**Crystals of space group Fmmm that contain silicon, with Drude plasma energy and lattice parameter c**

Given below are Drude plasma energy and lattice parameter c of 7 crystals of space group Fmmm that contain silicon, as calculated with PBEsol using VASP.

```
crystal  Drude plasma energy (eV)  c (Å)
TaNbSi                      3.173   8.68
TiMoSi                      3.502   8.54
ZrMoSi                      3.595   9.01
HfMoSi                      3.692   8.94
HfTaSi                      3.982   9.04
TaMoSi                      4.038   8.58
NbMoSi                      4.261   8.58
```

NbMoSi has the highest Drude plasma energy in the table, at 4.261 eV. TaNbSi has the lowest, at 3.173 eV. In this table, the Drude plasma energy does not follow the lattice parameter c in any clear way. The Drude plasma energy increases at each step down the group: TiMoSi 3.502 eV, ZrMoSi 3.595 eV, HfMoSi 3.692 eV.